## Computed density and volume per atom for crystals that contain caesium

Using UPET 0.3.1 at the PET-MAD-S 1.6 level, I obtained the density and volume per atom for 14 crystals that contain caesium, as tabulated below. The column of mean atomic masses reflects only the composition given by each formula, not the calculations.

```
crystal              mean atomic mass (u)  density (g/cm³)  volume per atom (Å³)
CsHg4As3 (P4/mmm)                   145.0              8.3                28.913
Cs2AuF4 (I4/mmm)                     77.0              5.8                21.871
Cs2CdPbF6 (Fm-3m)                    69.9              5.8                20.013
Cs2PdI6 (I4/mmm)                    126.0              5.0                42.003
Cs2HgGeBr6 (P4/mmm)                 101.8              4.9                34.607
Cs2HgTeS (Pmc2_1)                   125.2              4.9                42.828
CsKHfF6 (P3m1)                       51.6              4.8                17.743
CsCdI2Cl (Pmmm)                     106.9              4.8                37.350
Cs3Bi2Br9 (P-3m1)                   109.7              4.6                39.562
CsGeI2Br (P4/mmm)                   107.8              4.6                39.178
Cs2PtCl3F3 (Fmm2)                    69.4              4.4                26.012
Cs3KF4 (Pm-3m)                       64.2              4.2                25.575
Cs2ScInBr6 (Fm-3m)                   90.5              4.0                37.941
CsNbF6 (R-3)                         42.5              3.9                18.163
```

At the upper end of the volume per atom values lies Cs2HgTeS with 42.828 Å³. At the lower end lies CsKHfF6 with 17.743 Å³. A higher mean atomic mass mostly goes along with a larger volume per atom in this set.

An exception: CsHg4As3 has a higher mean atomic mass than CsGeI2Br (145.0 u against 107.8 u), yet its volume per atom of 28.913 Å³ is smaller than the 39.178 Å³ of CsGeI2Br. The tendency fails as well for Cs2AuF4 against Cs2PtCl3F3: the mean atomic mass is higher for Cs2AuF4 (77.0 u vs. 69.4 u), but the volume per atom of Cs2AuF4 is smaller (21.871 Å³ vs. 26.012 Å³). Among the crystals, 6 contain fluorine. Their mean volume per atom is 21.563 Å³, compared with 37.798 Å³ for the others.